### Computed minimum direct gaps of selected crystals of space group P2

Using HSE06@PBE as implemented in GPAW 26.7.0, the minimum direct gaps of 8 crystals of space group P2 were calculated. The results are shown below. Structural relaxation had been done earlier, with PBEsol. The mean atomic mass follows from the formula, so it is not a calculated result.

```
crystal    mean atomic mass (u)  minimum direct gap (eV)
SnCO4                      32.5                      3.5
SiGeSnO6                   35.0                      4.8
MgZnTe2O8                  39.4                      3.1
ZrHfSiO6                   43.8                      6.5
SiGeSnS6                   45.8                      2.1
GeSn3O8                    46.4                      3.0
AuW2SbO8                   67.9                      2.6
SiGeSnSe6                  77.0                      1.1
```

Taken as a whole, the table shows a tendency for the minimum direct gap to be smaller in crystals whose mean atomic mass is higher. Not every pair follows the pattern. For ZrHfSiO6 and SnCO4, the mean atomic masses are 43.8 u and 32.5 u, so ZrHfSiO6 has the higher mean atomic mass, yet the minimum direct gaps are 6.5 eV and 3.5 eV, and the minimum direct gap of ZrHfSiO6 is the larger one. The minimum direct gap ranges from 1.1 eV for SiGeSnSe6 to 6.5 eV for ZrHfSiO6.

Whether each of these crystals can actually be made is not decided by such calculations, and some exist only on paper.